The table lists the density, mean nearest-neighbour distance and formation energy of 7 crystals that contain sulfur, all calculated with PBEsol in VASP.

\begin{tabular}{lrrrr}
\hline
crystal & structure & density (g/cm³) & mean nearest-neighbour distance (Å) & formation energy (eV/atom) \\
\hline
Sb4Te3Se2S & C2/m & 6.216 & 2.874 & -0.1785 \\
LiScS2 & R-3m & 2.786 & 2.573 & -1.8288 \\
Ge6SeS5 & P-3m1 & 4.813 & 2.681 & -0.2645 \\
Sn6TeSe3S4 & P1 & 5.356 & 2.727 & -0.3712 \\
InAuSeS & P4mm & 8.507 & 2.667 & -0.1995 \\
ZnCd3TeSe2S & Amm2 & 5.495 & 2.554 & -0.4844 \\
ZnSnPb3S5 & I4mm & 6.684 & 2.586 & -0.4863 \\
\hline
\end{tabular}

Sorting the table by mean nearest-neighbour distance shows the formation energy increasing for the most part. The tendency fails for Sn6TeSe3S4 relative to InAuSeS: the mean nearest-neighbour distance is larger for Sn6TeSe3S4 (2.727 Å, as against 2.667 Å), whereas the formation energy is lower (−0.3712 eV/atom, as against −0.1995 eV/atom). Of the crystals in the table, Sb4Te3Se2S has the largest mean nearest-neighbour distance, at 2.874 Å, and ZnCd3TeSe2S the smallest, at 2.554 Å.